Each of the 16 sheets that contain selenium in this table has its mean nearest-neighbour distance and energy above the bulk given, calculated with SevenNet-0+D3(BJ) in SevenNet.

```
crystal                form  mean nearest-neighbour distance (Å)  energy above the bulk (J/m²)
WSe2               2 layers                               2.5394                          0.57
WMoSe4         single layer                               2.5350                          0.55
Sb4Se3S3           2 layers                               2.6191                          0.52
Sb2Se3             4 layers                               2.7097                          0.50
Sb4Te3Se3      single layer                               2.8562                          0.49
AlAuSe2        single layer                               2.4435                          0.49
BiSbTeSe2      single layer                               2.8697                          0.46
ScBi2SbTe4Se2  single layer                               2.8921                          0.42
Hf3SeS5        single layer                               2.5469                          0.42
Sb4Te2Se3S     single layer                               2.8550                          0.40
Bi2Sb2Te5Se        2 layers                               3.0230                          0.40
Bi4Se3S3       single layer                               2.8155                          0.36
SnSe2              4 layers                               2.7338                          0.34
ZnSnSe2        single layer                               2.5610                          0.34
GaSe               4 layers                               2.4599                          0.32
Ga3InSe2S2     single layer                               2.4099                          0.28
```

The energy above the bulk ranges from 0.28 J/m² for Ga3InSe2S2 up to 0.57 J/m² for WSe2. Knowing the energy above the bulk of a crystal in this table tells us little about its mean nearest-neighbour distance.